**Calculated density, volume per atom and Fermi velocity of crystals that contain bismuth**

Calculations with optB88-vdW in VASP 6.6.1 give the density, volume per atom and Fermi velocity of 8 crystals that contain bismuth, collected in the table. The mean atomic mass requires no calculation, as the formula determines it.

```
crystal     structure  density (g/cm³)  volume per atom (Å³)  mean Fermi velocity (×10⁵ m/s)  mean atomic mass (u)
SnBiBr           P3m1            6.517                  34.6                            3.60                135.86
LiSnBi   half-Heusler            5.737                  32.3                            5.63                111.54
ScBi        rock salt            7.756                  27.2                            5.96                126.97
PdBi2          I4/mmm           11.461                  25.3                            8.43                174.79
NbBiCl           P3m1            7.843                  23.8                            4.10                112.45
NiBi        NiAs type           11.168                  19.9                            6.10                133.84
NiCu2Bi       Heusler           10.387                  15.8                            6.03                 98.69
CuBiO2           P4mm            8.685                  14.6                            4.99                 76.13
```

PdBi2 has the highest Fermi velocity in the table at 8.43 ×10⁵ m/s, while SnBiBr has the lowest at 3.60 ×10⁵ m/s. In most cases, the density is higher where the Fermi velocity is higher. Compared with NbBiCl, LiSnBi has a higher Fermi velocity, 5.63 ×10⁵ m/s against 4.10 ×10⁵ m/s, and nevertheless a lower density, 5.737 g/cm³ against 7.843 g/cm³. ScBi and CuBiO2 break the trend as well: the Fermi velocity of ScBi is higher (5.96 ×10⁵ m/s against 4.99 ×10⁵ m/s), while its density is lower (7.756 g/cm³ against 8.685 g/cm³). The Fermi velocity of ScBi, 5.96 ×10⁵ m/s, is close to that of NiCu2Bi, 6.03 ×10⁵ m/s. Their densities, 7.756 g/cm³ and 10.387 g/cm³, are not.